## Films with (010) faces: ionisation energy, electron affinity and band gap

Here are 15 films with (010) faces. Their ionisation energy, electron affinity and band gap were calculated with PW91 in SIESTA. All structures had been relaxed with PBE before these runs.

```json
[
  {"crystal": "GeSe2(010)", "crystal structure": "Fdd2", "film": "16.1 Å", "ionisation energy (eV)": 5.68, "electron affinity (eV)": 4.7, "band gap (eV)": 1.029},
  {"crystal": "Sc2Se3(010)", "crystal structure": "Pnma", "film": "7.6 Å", "ionisation energy (eV)": 6.14, "electron affinity (eV)": 4.6, "band gap (eV)": 1.558},
  {"crystal": "Al5Ga5In5As9P6(010)", "crystal structure": "–", "film": "10 Å, P at the surface", "ionisation energy (eV)": 4.99, "electron affinity (eV)": 4.1, "band gap (eV)": 0.864},
  {"crystal": "Si3Ge4Sn2C(010)", "crystal structure": "Cm", "film": "3.9 Å", "ionisation energy (eV)": 4.85, "electron affinity (eV)": 4.2, "band gap (eV)": 0.678},
  {"crystal": "CoP2(010)", "crystal structure": "P2_1/c", "film": "5.5 Å", "ionisation energy (eV)": 5.20, "electron affinity (eV)": 4.8, "band gap (eV)": 0.370},
  {"crystal": "Ba6SiGeI4(010)", "crystal structure": "Fdd2", "film": "10.7 Å", "ionisation energy (eV)": 2.04, "electron affinity (eV)": 1.3, "band gap (eV)": 0.725},
  {"crystal": "Ti2N2O(010)", "crystal structure": "Cmc2_1", "film": "6.1 Å", "ionisation energy (eV)": 4.50, "electron affinity (eV)": 2.4, "band gap (eV)": 2.094},
  {"crystal": "GeSnO4(010)", "crystal structure": "Cmmm", "film": "6.6 Å", "ionisation energy (eV)": 7.59, "electron affinity (eV)": 6.4, "band gap (eV)": 1.163},
  {"crystal": "BaAu2PbO4(010)", "crystal structure": "C2/m", "film": "7.6 Å", "ionisation energy (eV)": 4.58, "electron affinity (eV)": 4.4, "band gap (eV)": 0.210},
  {"crystal": "Al3Ga2Sb3As2(010)", "crystal structure": "Cm", "film": "8.5 Å", "ionisation energy (eV)": 4.81, "electron affinity (eV)": 3.8, "band gap (eV)": 0.961},
  {"crystal": "Si4GeSn(010)", "crystal structure": "Imm2", "film": "8.1 Å, H-capped", "ionisation energy (eV)": 4.54, "electron affinity (eV)": 3.6, "band gap (eV)": 0.925},
  {"crystal": "Ta2O5(010)", "crystal structure": "Pmmn", "film": "6.6 Å", "ionisation energy (eV)": 5.38, "electron affinity (eV)": 3.6, "band gap (eV)": 1.767},
  {"crystal": "Ge2SnTe2Se(010)", "crystal structure": "Cm", "film": "4.2 Å", "ionisation energy (eV)": 4.65, "electron affinity (eV)": 3.9, "band gap (eV)": 0.776},
  {"crystal": "AlGa2As3(010)", "crystal structure": "Imm2", "film": "18.3 Å", "ionisation energy (eV)": 5.00, "electron affinity (eV)": 4.0, "band gap (eV)": 1.018},
  {"crystal": "YScInN3(010)", "crystal structure": "Imm2", "film": "7.1 Å", "ionisation energy (eV)": 3.76, "electron affinity (eV)": 2.6, "band gap (eV)": 1.193}
]
```

In this set, the ionisation energy shows no clear trend with the band gap. The band gap ranges from 0.210 eV for BaAu2PbO4(010) to 2.094 eV for Ti2N2O(010).